# Computed surface energy and net spin moment per atom of films with (11-20) faces

The table lists 6 films with (11-20) faces with their surface energy and net spin moment per atom, calculated with LDA in GPAW.

```
crystal          crystal structure   film  surface energy (J/m²)  net moment per atom (μB)
MnCdTe2(11-20)               P-3m1  8.1 Å                   0.38                      1.23
CrAgTeSe(11-20)                R3m  7.5 Å                   0.59                      0.75
CoAg(11-20)                WC type  9.2 Å                   1.37                      0.81
CaMn2AsP(11-20)               P3m1  7.5 Å                   1.43                      0.81
Co2Pd(11-20)             CdI2 type  6.4 Å                   2.48                      1.28
CoIrRu(11-20)                 P3m1  6.6 Å                   3.29                      0.40
```

In this table, the net spin moment per atom and the surface energy show no clear relation.